### Point defects in crystals that contain zirconium: outward shift of the neighbours, density of states near the Fermi level, defect formation energy and maximum shift of a host atom

Listed here are 11 point defects in crystals that contain zirconium with their outward shift of the neighbours, density of states near the Fermi level, defect formation energy and maximum shift of a host atom, calculated at the PBE level using the unnamed code.

| crystal | crystal structure | defect | mean outward shift of neighbours (Å) | DOS within 0.4 eV of the Fermi level (states/eV per atom) | defect formation energy (eV) | max. shift of a host atom (Å) |
|---|---|---|---|---|---|---|
| ZrRu | CsCl type | Ru vacancy, cell of 31 atoms | -0.05 | 0.42 | 0.642 | 0.048 |
| Zr3Au | Pm-3n | Au vacancy, cell of 31 atoms | 0.04 | 1.09 | 2.653 | 0.035 |
| ZrTi2N3 | I4/mmm | Zr vacancy, cell of 29 atoms | 0.07 | 0.35 | 3.115 | 0.139 |
| Zr6CN3 | R3 | C-on-N antisite (site 3 of 3), cell of 30 atoms | 0.01 | 0.58 | 1.845 | 0.025 |
| Zr8CN7 | C2/m | Zr vacancy (site 2 of 4), cell of 31 atoms | 0.10 | 0.27 | 3.045 | 0.108 |
| Zr4WC5 | R-3m | C vacancy (site 1 of 3), cell of 29 atoms | 0.10 | 0.26 | 0.817 | 0.108 |
| ZrHfBe10 | P6/mmm | Hf-on-Be antisite (site 2 of 3), cell of 36 atoms | 0.20 | 0.28 | 4.150 | 0.201 |
| ZrTiN2 | R-3m | Ti-on-Zr antisite, cell of 32 atoms | -0.06 | 0.40 | 0.126 | 0.064 |
| ZrHf5TiN7 | R3m | N vacancy (site 5 of 7), cell of 41 atoms | 0.03 | 0.34 | 2.947 | 0.044 |
| ZrGa3 | I4/mmm | Zr vacancy, cell of 31 atoms | -0.09 | 0.31 | 2.434 | 0.172 |
| Zr2Ti3N5 | R-3m | Zr-on-Ti antisite (site 1 of 2), cell of 40 atoms | 0.06 | 0.38 | 0.106 | 0.066 |

Where one crystal has a higher density of states near the Fermi level than another, its maximum shift of a host atom is in most cases smaller. Compared with the C vacancy in Zr4WC5, the Zr vacancy in ZrGa3 has a higher density of states near the Fermi level, 0.31 states/eV per atom against 0.26 states/eV per atom. Its maximum shift of a host atom, however, is larger: 0.172 Å for the Zr vacancy in ZrGa3 and 0.108 Å for the C vacancy in Zr4WC5. The maximum shift of a host atom ranges from 0.025 Å for the C-on-N antisite in Zr6CN3 to 0.201 Å for the Hf-on-Be antisite in ZrHfBe10.